## Crystals with the Heusler structure: Fermi velocities

I ran r2SCAN calculations in VASP 6.6.1 for 11 crystals with the Heusler structure. The table gives their Fermi velocities. The crystal structures had been relaxed beforehand with PBE, a different method from the one used here. The mean atomic mass column comes straight from the formula, not from any calculation.

| crystal | mean Fermi velocity (×10⁵ m/s) | mean atomic mass (u) |
|---|---|---|
| VCo2Sn | 1.76 | 72 |
| LiPd2Sb | 8.40 | 85 |
| TiAlNi2 | 3.22 | 48 |
| Ni2WSb | 3.36 | 106 |
| Ba2NdIn | 1.18 | 133 |
| MgInNi2 | 6.00 | 64 |
| AuPt2Sn | 9.57 | 176 |
| Sr2NdIn | 0.46 | 109 |
| Ca2NdIn | 0.50 | 85 |
| TiNbRu2 | 3.39 | 86 |
| TiMn2Mo | 4.08 | 63 |

In this set, the mean atomic mass doesn't follow the Fermi velocity in any clear direction. Averaged over the 3 crystals that contain neodymium, the Fermi velocity is 0.71 ×10⁵ m/s. For the rest it is 4.97 ×10⁵ m/s.